## Comparing work function and density of states near the Fermi level across films that contain silver

Here we have calculated the work function and density of states near the Fermi level for 13 films that contain silver, using r2SCAN as the method and VASP 6.6.1 as the program, and collected the results in a table. The structures used here were not relaxed with the same method but had been relaxed beforehand with PBEsol.

\begin{tabular}{lrrrr}
\hline
crystal & crystal structure & film & work function (eV) & DOS within 0.2 eV of the Fermi level (states/eV per atom) \\
\hline
Ag3Sn(100) & Pmmn & 11.9 Å & 4.5 & 0.28 \\
Ag8Au(110) & – & 12 Å, Ag at the surface & 4.2 & 0.29 \\
Cd3Ag5Au(110) & – & 12 Å, Cd at the surface & 4.1 & 0.29 \\
LaMg2Ag4Pb(110) & – & 10 Å, Pb at the surface & 3.7 & 0.29 \\
InAg2Sn(010) & – & 10 Å, In at the surface & 4.2 & 0.36 \\
CeAgSb2(100) & P4/nmm & 4.4 Å & 4.2 & 0.37 \\
Lu2ScAg3(110) & – & 7 Å, Lu at the surface & 3.7 & 0.83 \\
Sc5NiAg4(110) & – & 9 Å, Ag at the surface & 3.5 & 0.91 \\
Nb7Ag2(111) & – & 8 Å, Ag at the surface & 4.1 & 0.94 \\
TaAgW3(010) & Cm & 4.6 Å & 4.6 & 0.97 \\
TiAg(110) & P4/nmm & 8.1 Å & 4.0 & 1.10 \\
AgRu(11-20) & WC type & 4.0 Å & 4.4 & 1.56 \\
ZrAg(001) & P4/nmm & 6.5 Å & 4.0 & 1.95 \\
\hline
\end{tabular}

The work function and the density of states near the Fermi level do not seem to follow each other in any clear way for the crystals listed. Reading down the column, we find that the work function is largest for TaAgW3(010), at 4.6 eV, and smallest for Sc5NiAg4(110), at 3.5 eV.